Comparison of crystals of space group P4/mmm that contain molybdenum by density, lattice parameter c and mean nearest-neighbour distance

Listed are 6 crystals of space group P4/mmm that contain molybdenum together with their density, lattice parameter c and mean nearest-neighbour distance. The numbers come from calculations with r2SCAN+rVV10, run in the unnamed plane-wave code.

| crystal | density (g/cm³) | c (Å) | mean nearest-neighbour distance (Å) |
|---|---|---|---|
| AlRh2Mo | 9.927 | 6.9308 | 2.5974 |
| Ti3Ni2Mo | 7.034 | 8.7717 | 2.6129 |
| Ti3Ru2Mo | 8.307 | 9.3615 | 2.6652 |
| Ti3Cu2Mo | 6.919 | 8.8732 | 2.6509 |
| Ta3WMo2 | 15.358 | 9.6294 | 2.7782 |
| Ti3Rh2Mo | 8.269 | 9.2544 | 2.6568 |

Of all entries, Ta3WMo2 has the largest lattice parameter c (9.6294 Å) and AlRh2Mo has the smallest lattice parameter c (6.9308 Å). The ranking by lattice parameter c and the ranking by mean nearest-neighbour distance are identical for every crystal in the table.